## Maximum zone-centre phonon frequency without LO shift, lattice parameter a, effective electron mass and band gap of crystals of space group P4mm

This table holds the maximum zone-centre phonon frequency without LO shift, lattice parameter a, effective electron mass and band gap of 6 crystals of space group P4mm. The numbers come from r2SCAN+rVV10 calculations run in the unnamed plane-wave code.

```
crystal	max. phonon at Γ, no LO shift (cm⁻¹)	a (Å)	electron mass (mₑ)	band gap (eV)
LaBiI2O2	453	4.0778	0.252	1.92
CaSnO2	492	3.8997	0.322	1.99
Ba2TiPbO6	731	5.7927	0.419	1.52
TiSnPb2O6	772	5.6190	0.494	2.79
SrSnO2	415	4.0710	0.583	1.38
BaSnO2	357	4.2113	0.981	1.14
```

Of all crystals in the table, TiSnPb2O6 has the highest maximum zone-centre phonon frequency without LO shift (772 cm⁻¹). BaSnO2 has the lowest maximum zone-centre phonon frequency without LO shift (357 cm⁻¹). Compare the band gap and maximum zone-centre phonon frequency without LO shift columns. Mostly, where the band gap is larger, the maximum zone-centre phonon frequency without LO shift is higher too. Not all crystals follow it. LaBiI2O2 has a larger band gap than Ba2TiPbO6, 1.92 eV versus 1.52 eV. Its maximum zone-centre phonon frequency without LO shift, however, is lower: 453 cm⁻¹ versus 731 cm⁻¹. In the series CaSnO2 492 cm⁻¹, SrSnO2 415 cm⁻¹, BaSnO2 357 cm⁻¹, one element is replaced by the next one down its group. Each time, the maximum zone-centre phonon frequency without LO shift decreases.